### Minimum optical phonon frequency, mean nearest-neighbour distance and maximum zone-centre phonon frequency without LO shift for a set of crystals of space group I4/mmm

Given below are minimum optical phonon frequency, mean nearest-neighbour distance and maximum zone-centre phonon frequency without LO shift of 15 crystals of space group I4/mmm, as calculated with SevenNet-l3i5 using SevenNet. The mean atomic mass is not a calculated result. It follows from the formula.

\begin{tabular}{lrrrr}
\hline
crystal & min. optical phonon at Γ (cm⁻¹) & mean nearest-neighbour distance (Å) & mean atomic mass (u) & max. phonon at Γ, no LO shift (cm⁻¹) \\
\hline
Zr2N2O & 157.8 & 2.062 & 45 & 727 \\
CoCu2 & 151.6 & 2.470 & 62 & 308 \\
Fe2CoNi & 151.2 & 2.448 & 57 & 270 \\
NaLi4F5 & 100.8 & 2.008 & 15 & 522 \\
Hf2Ag & 92.9 & 3.024 & 155 & 147 \\
HfAu2 & 85.0 & 2.889 & 191 & 133 \\
NbPt8 & 81.7 & 2.781 & 184 & 206 \\
Sr4P2O & 27.5 & 2.708 & 61 & 355 \\
Cd4CI4 & -47.4 & 2.829 & 108 & 399 \\
Nb2Se5 & -61.1 & 2.497 & 83 & 273 \\
TaIn2Ni & -78.7 & 2.869 & 117 & 172 \\
YMg2PO2 & -93.0 & 2.227 & 33 & 421 \\
SiPb2O4 & -108.6 & 2.046 & 72 & 642 \\
Mg2ScPO2 & -109.2 & 2.168 & 26 & 453 \\
Y2ScGaN4 & -182.2 & 2.322 & 44 & 555 \\
\hline
\end{tabular}

In this table, the maximum zone-centre phonon frequency without LO shift does not follow the minimum optical phonon frequency in any clear way. Of all entries, Zr2N2O has the highest minimum optical phonon frequency (157.8 cm⁻¹) and Y2ScGaN4 the lowest (-182.2 cm⁻¹).

Any frequency given as negative is imaginary. The presence of such a mode indicates that the structure is unstable in this form.